### Formation energy, effective electron mass, effective hole mass and density of crystals of space group P-6m2 that contain nitrogen

The formation energy, effective electron mass, effective hole mass and density in this table come from PBE calculations in VASP and cover 6 crystals of space group P-6m2 that contain nitrogen.

```
crystal,formation energy (eV/atom),electron mass (mₑ),hole mass (mₑ),density (g/cm³)
Sc5AlN6,-1.67,0.5,0.362,3.562
HfAlN2F,-1.57,0.3,0.460,7.179
Sc5GaN6,-1.51,0.6,0.301,3.954
Y2ZrS2N2,-1.47,0.7,0.261,4.534
Y5GaN6,-1.32,0.3,0.293,5.027
HfInN2F,-0.83,0.1,0.132,7.886
```

Where the density is higher, the effective electron mass is usually smaller. Y2ZrS2N2 does not fit the trend. Compared with Sc5AlN6, its density is higher (4.534 g/cm³ against 3.562 g/cm³), while its effective electron mass is larger (0.7 mₑ against 0.5 mₑ). Density ranges from 3.562 g/cm³ for Sc5AlN6 up to 7.886 g/cm³ for HfInN2F.